The values in the following table are density, maximum zone-centre phonon frequency without LO shift, volume per atom and band gap for 9 crystals that contain calcium, all computed with PBE in VASP.

| crystal | density (g/cm³) | max. phonon at Γ, no LO shift (cm⁻¹) | volume per atom (Å³) | band gap (eV) |
|---|---|---|---|---|
| CaBe2As2 (P-3m1) | 3.9 | 458.5 | 17.85 | 0.662 |
| Na3CaYSe4 (P-43m) | 3.0 | 256.8 | 31.36 | 2.480 |
| CaLi5 (P6/mmm) | 0.8 | 368.9 | 24.35 | 0.000 |
| BaCaZr2O6 (Imm2) | 5.3 | 752.2 | 14.29 | 3.687 |
| CaSi (Cmcm) | 2.4 | 368.3 | 23.81 | 0.000 |
| Ca3SiO (Pm-3m) | 2.6 | 337.9 | 21.06 | 0.000 |
| CaPtF6 (R-3) | 4.5 | 595.8 | 16.04 | 2.505 |
| CaHI (P6_3/mmc) | 4.1 | 819.0 | 22.67 | 2.727 |
| Sr2CaMoO6 (Fm-3m) | 4.7 | 816.8 | 14.42 | 2.049 |

On the whole, the density falls as the volume per atom rises: where the volume per atom is larger, the density is mostly lower. The tendency does not hold for Na3CaYSe4 and CaSi. Although Na3CaYSe4 has the larger volume per atom, 31.36 Å³ compared with 23.81 Å³, its density of 3.0 g/cm³ is higher than the 2.4 g/cm³ of CaSi. The higher density of Na3CaYSe4 compared with CaSi is explained by atomic mass alone. Its atoms weigh 57 u on average, against 34 u for CaSi, and this outweighs its larger volume per atom, because density is mean atomic mass over volume per atom. Na3CaYSe4 has the largest volume per atom here, at 31.36 Å³, and BaCaZr2O6 the smallest, at 14.29 Å³. Among the 3 crystals that contain oxygen, the mean volume per atom is 16.59 Å³, compared with 22.68 Å³ for the remaining ones. PBE usually gives band gaps that are smaller than those found by measurement.